Calculations with PBE in Quantum ESPRESSO gave the birefringence and effective hole mass of the 14 crystals of three elements in this table.

```
crystal          structure  birefringence, extraordinary less ordinary index  hole mass (mₑ)
Sc2CdS4                I-4                                             0.020            2.45
KBrO3                  R3m                                            -0.143            1.88
LaAlO3                R-3c                                            -0.021            1.64
PbClF               P4/nmm                                            -0.133            1.57
CsMgF3    cubic perovskite                                             0.000            1.41
SiGeS4                 I-4                                             0.062            1.32
ScBN2                 P3m1                                            -0.169            1.14
PbClF             P6_3/mmc                                            -0.001            1.06
KIO3                   R3m                                            -0.133            0.64
Si5PbC6               P31m                                             0.066            0.63
PbTiO3                P4mm                                            -0.059            0.60
K3TlCl4              Pm-3m                                             0.000            0.46
HfPtGe        half-Heusler                                             0.000            0.28
Al3InAs4             P-43m                                             0.000            0.19
```

At 2.45 mₑ, the effective hole mass of Sc2CdS4 is the largest. At 0.19 mₑ, that of Al3InAs4 is the smallest. In this table, birefringence and effective hole mass show no clear relation.